Exercise: comparing band gap, mean nearest-neighbour distance, maximum zone-centre phonon frequency without LO shift and minimum optical phonon frequency across crystals that contain sulfur

Here are 14 crystals that contain sulfur together with their band gap, mean nearest-neighbour distance, maximum zone-centre phonon frequency without LO shift and minimum optical phonon frequency. These values are calculated, not measured: the method is vdW-DF-cx, and the program is SIESTA.

| crystal | band gap (eV) | mean nearest-neighbour distance (Å) | max. phonon at Γ, no LO shift (cm⁻¹) | min. optical phonon at Γ (cm⁻¹) |
|---|---|---|---|---|
| ZnSnS2 (P4mm) | 0.00 | 2.53 | 295.6 | -58 |
| ScInSiS (P3m1) | 0.00 | 2.58 | 320.6 | 83 |
| ZrS2 (fluorite) | 0.00 | 2.69 | 271.0 | 152 |
| InS (C2/m) | 0.24 | 2.56 | 287.7 | 40 |
| TiS3 (P2_1/m) | 0.25 | 2.27 | 524.0 | 68 |
| MoTeS (R3m) | 0.42 | 2.54 | 408.9 | 162 |
| GaCuS2 (R-3m) | 0.58 | 2.23 | 422.0 | 56 |
| TiZnCu2S4 (I-42m) | 0.66 | 2.29 | 415.7 | 54 |
| InS (P6_3/mmc) | 0.74 | 2.55 | 294.0 | 28 |
| Ag3SCl (R3) | 0.81 | 2.54 | 287.3 | 59 |
| MgHgS2 (R3m) | 0.84 | 2.50 | 338.3 | 46 |
| GaInS2 (P6_3mc) | 0.96 | 2.46 | 326.9 | 21 |
| ZnAl2S4 (spinel) | 2.46 | 2.36 | 448.7 | 113 |
| K2S (antifluorite) | 2.48 | 3.20 | 167.8 | 127 |

In this set of crystals, knowing the mean nearest-neighbour distance tells us little about the band gap.

Before going on, check the phonon frequencies for negative values. A negative value here means the frequency is imaginary, and that in turn means the structure is not stable in this form.